### Table of band gap, transverse speed of sound and electronic permittivity for crystals that contain gallium

The table below lists the band gap, transverse speed of sound and electronic permittivity of 10 crystals that contain gallium, which we calculate with PBEsol in Quantum ESPRESSO 7.5.

```
crystal	structure	band gap (eV)	transverse speed of sound (km/s)	electronic relative permittivity
Ga2CdS4	spinel	1.41	2.436	7.962
GaCuO2	P6_3/mmc	0.95	3.146	6.043
GaP	zinc blende	1.45	3.571	10.642
YAl2GaN4	P-42m	1.83	3.609	6.050
ScAlGa2N4	P-4m2	2.23	3.869	5.969
GaN	zinc blende	1.72	4.154	6.005
Al2Ga3InN6	P-4m2	1.47	4.168	5.924
GaN	wurtzite	1.92	4.182	5.894
Al2GaBN4	Pmm2	2.64	5.679	5.043
GaB2N3	Imm2	2.77	6.758	5.246
```

The table places GaB2N3 at one end of the transverse speed of sound range, with 6.758 km/s, and Ga2CdS4 at the other, with 2.436 km/s. As a rule, where the electronic permittivity is higher, the transverse speed of sound is lower. One departure is seen for GaP, whose electronic permittivity of 10.642 is higher than the 7.962 of Ga2CdS4, while its transverse speed of sound of 3.571 km/s is higher than the 2.436 km/s of Ga2CdS4. On average, the transverse speed of sound comes to 4.631 km/s for the 7 crystals that contain nitrogen and to 3.051 km/s for the rest.